This table lists the band gaps of 13 crystals that contain oxygen. The values were calculated with PBE in GPAW 26.7.0. The structures used here come from an earlier relaxation with PBEsol. The mean atomic mass is not a calculated result. It follows directly from the chemical formula.

| crystal | structure | mean atomic mass (u) | band gap (eV) |
|---|---|---|---|
| Nb2Cd2O7 | Fd-3m | 47.51 | 2.08 |
| CsLuC2O6 | C2/c | 42.79 | 4.41 |
| CO2 | Ima2 | 14.67 | 7.13 |
| BaNb2SnO6 | P4/mmm | 53.78 | 0.00 |
| ZrNbO4 | Pc | 41.35 | 0.00 |
| Sr2SnPbO6 | P4/mmm | 59.71 | 0.00 |
| KLaSnBiO6 | F-43m | 60.17 | 0.00 |
| SrSnB2O6 | R-3 | 32.39 | 3.94 |
| TaAlO4 | P-4m2 | 45.32 | 3.08 |
| Si3SnO8 | P3m1 | 27.58 | 3.23 |
| Sr2TaBiO6 | P2_1/c | 66.12 | 0.00 |
| NbV2WO8 | Imm2 | 42.22 | 0.00 |
| CsAlMo2O8 | P-3m1 | 39.98 | 3.64 |

CsLuC2O6 has a mean atomic mass of 42.79 u, and NbV2WO8 has 42.22 u. These are nearly the same. Their values of band gap, 4.41 eV and 0.00 eV, are clearly different. The columns for mean atomic mass and band gap show a trend. The band gap mostly decreases as the mean atomic mass increases. One exception can be seen when Nb2Cd2O7 is compared with ZrNbO4. Nb2Cd2O7 has the higher mean atomic mass, 47.51 u against 41.35 u. But its band gap is larger, 2.08 eV against 0.00 eV. A mean band gap of 0.52 eV is found for the 4 crystals that contain niobium. The remaining crystals give a mean of 2.83 eV.